## Computed density, formation energy and mean nearest-neighbour distance for a set of crystals of two elements

For 12 crystals of two elements, the table gives the density, formation energy and mean nearest-neighbour distance as calculated with MS2. The calculations were run in VASP. The mean atomic mass in the table is not a result of the calculations. It follows directly from the chemical formula.

```
crystal,structure,density (g/cm³),mean atomic mass (u),formation energy (eV/atom),mean nearest-neighbour distance (Å)
NbMo2,P4/mmm,9.7,94.94,-0.108,2.7509
SrCl2,fluorite,3.1,52.84,-2.652,3.0303
SnSe,rock salt,6.2,98.84,-0.408,2.9866
NbC,NiAs type,7.7,52.46,-0.365,2.2470
SnPb3,I-42d,10.3,185.08,0.083,3.1085
MoGe2,I4/mmm,9.0,80.40,-0.258,2.6572
Al2Ni,antifluorite,4.2,37.55,-0.398,2.4372
MgAl,Imma,2.2,25.64,0.021,2.9501
CrGa4,Im-3m,6.5,66.18,-0.106,2.3998
BP,NiAs type,3.4,20.89,0.892,2.1588
In3Pd2,P-3m1,9.4,111.46,-0.533,2.7411
Sn3Pb,I-42d,8.4,140.83,0.009,3.0174
```

The values in the table do not show any clear tendency linking the mean nearest-neighbour distance with the formation energy. The crystals SrCl2 and Sn3Pb have nearly the same mean nearest-neighbour distance, 3.0303 Å and 3.0174 Å, but clearly different values of the formation energy, -2.652 eV/atom and 0.009 eV/atom.